# Calculated band gap, mean nearest-neighbour distance, formation energy and density for crystals that contain sulfur

The values of band gap, mean nearest-neighbour distance, formation energy and density shown here for 9 crystals that contain sulfur were obtained from calculations with WC, run in SIESTA 5.4.2.

```
crystal            band gap (eV)  mean nearest-neighbour distance (Å)  formation energy (eV/atom)  density (g/cm³)
BaCrTeS (Pmm2)               0.0                               2.6708                      -1.129            5.208
Mg3Cd3Se2S4 (Cm)             0.6                               2.6567                      -1.058            4.883
Cd3HgTe2S2 (P3m1)            0.0                               2.5930                      -0.382            6.128
Zn3TeS2 (I-4m2)              1.2                               2.4069                      -0.590            4.789
Be3Hg2SeS4 (R3m)             0.0                               2.2385                      -0.539            5.614
FeS (Pnma)                   0.0                               2.2020                      -0.455            6.267
CaCuSO (Cmcm)                0.0                               2.1627                      -1.511            4.238
HfTi3S4O4 (Cmmm)             0.0                               2.1218                      -2.298            4.882
ZnSO4 (F-43m)                4.5                               1.5584                      -1.233            2.221
```

In formation energy, the table spans from HfTi3S4O4, at -2.298 eV/atom, up to Cd3HgTe2S2, at -0.382 eV/atom. As a rule, though not without exceptions, the density is higher for crystals whose formation energy is higher. A departure from this pattern is seen for Zn3TeS2 and BaCrTeS. Their formation energies are -0.590 eV/atom and -1.129 eV/atom, so Zn3TeS2 has the higher formation energy, but the densities are 4.789 g/cm³ and 5.208 g/cm³, so the density of Zn3TeS2 is lower. Averaged over the 3 crystals that contain oxygen, the formation energy is -1.681 eV/atom, while the remaining crystals average -0.692 eV/atom. With WC, calculated band gaps tend to be smaller than measured values.